For 11 crystals that contain niobium, we calculated the Poisson's ratio, transverse speed of sound and formation energy. The calculations used SevenNet-l3i5 and were carried out in SevenNet 0.13.0.

| crystal | Poisson's ratio | transverse speed of sound (km/s) | formation energy (eV/atom) |
|---|---|---|---|
| Li2TaNbO6 (R3) | 0.284 | 3.08 | -2.5915 |
| HfNbC2 (P-6m2) | 0.294 | 3.68 | -0.6445 |
| NbSeF2 (P4/mmm) | 0.320 | 3.14 | -1.9040 |
| Nb5C2N3 (R-3m) | 0.324 | 3.72 | -0.7839 |
| Sc2TaNbO8 (P2) | 0.332 | 3.36 | -3.0981 |
| NbWSiC (R3m) | 0.343 | 2.60 | -0.2747 |
| YMg4NbO8 (I-4) | 0.351 | 2.85 | -2.6418 |
| TaNb2Co7Mo3 (R3m) | 0.359 | 2.67 | -0.1890 |
| NbWSi3C5 (P3m1) | 0.360 | 3.07 | 0.0215 |
| TaNb2In (P2/c) | 0.381 | 1.91 | 0.2443 |
| NbVW2 (C2/m) | 0.397 | 2.04 | -0.0538 |

The formation energy is highest for TaNb2In (0.2443 eV/atom) and lowest for Sc2TaNbO8 (-3.0981 eV/atom). As a rule, the Poisson's ratio is higher where the formation energy is higher. HfNbC2 and YMg4NbO8 go against this tendency. HfNbC2 has the higher formation energy, -0.6445 eV/atom against -2.6418 eV/atom. Yet its Poisson's ratio is lower, 0.294 against 0.351. Li2TaNbO6 and Sc2TaNbO8 likewise do not fit. The formation energy of Li2TaNbO6 (-2.5915 eV/atom) is higher than that of Sc2TaNbO8 (-3.0981 eV/atom). The Poisson's ratio of Li2TaNbO6 (0.284) is nevertheless lower than that of Sc2TaNbO8 (0.332). The formation energy barely separates Li2TaNbO6 (-2.5915 eV/atom) from YMg4NbO8 (-2.6418 eV/atom). The Poisson's ratio does, at 0.284 and 0.351.